**Films with (11-20) faces: ionisation energy, minimum direct gap and electron affinity**

We start with a table of 8 films with (11-20) faces. Its columns show the ionisation energy, minimum direct gap and electron affinity, each calculated with GPAW at the RPBE+D3 level. Note for beginners: the structures were not relaxed with the same method. That step was done beforehand with PBEsol.

```
crystal          crystal structure             film  ionisation energy (eV)  minimum direct gap (eV)  electron affinity (eV)
GaAlAs2(11-20)                 R3m            6.0 Å                   4.990                    0.450                   4.704
KSr2AsI2(11-20)              P-6m2            9.0 Å                   3.046                    0.822                   2.245
GaP(11-20)                wurtzite           15.3 Å                   5.245                    1.808                   3.735
Sn(11-20)                      R-3  7.0 Å, H-capped                   4.524                    0.863                   3.696
AlAs(11-20)               wurtzite            8.0 Å                   5.449                    1.717                   3.731
GaIn2Sb3(11-20)               P3m1            9.0 Å                   4.324                    0.990                   3.523
Ag2IBr(11-20)                  R3m            8.9 Å                   5.760                    1.868                   3.892
CdSiCS(11-20)                 P3m1           10.0 Å                   4.662                    1.163                   3.752
```

In most cases, a crystal whose ionisation energy is higher also has a larger electron affinity. Not every pair follows this. The electron affinity of AlAs(11-20) (3.731 eV) is smaller than that of GaAlAs2(11-20) (4.704 eV), even though AlAs(11-20) has a higher ionisation energy, 5.449 eV against 4.990 eV. Of the crystals in the table, GaAlAs2(11-20) has the largest electron affinity, at 4.704 eV, and KSr2AsI2(11-20) has the smallest, at 2.245 eV.